The table lists 7 point defects in crystals that contain boron with their maximum atomic spin moment and gap between filled and empty levels. I calculated all values with PBE in GPAW 26.7.0.

| crystal | crystal structure | defect | max. spin moment of an atom (μB) | gap between filled and empty levels (eV) |
|---|---|---|---|---|
| InBF4 | Pnma | O-doped, cell of 24 atoms | 0.3 | 0.491 |
| Sr2MgB2O6 | C2/m | 16.7% Ge | 0.2 | 0.357 |
| BN | – | 25% C, sheet | 0.2 | 0.296 |
| CuBS2 | I-42d | I-doped, cell of 32 atoms | 0.1 | 0.161 |
| ZrCdB2O6 | R-3 | Zn-doped, cell of 40 atoms | 0.1 | 0.000 |
| AlBO3 | R-3c | Zn-doped, cell of 40 atoms | 0.1 | 0.000 |
| AlB2P3 | Cmc2_1 | B vacancy, cell of 71 atoms | 0.1 | 0.000 |

The maximum atomic spin moment and the gap between filled and empty levels tend to rise together in this table.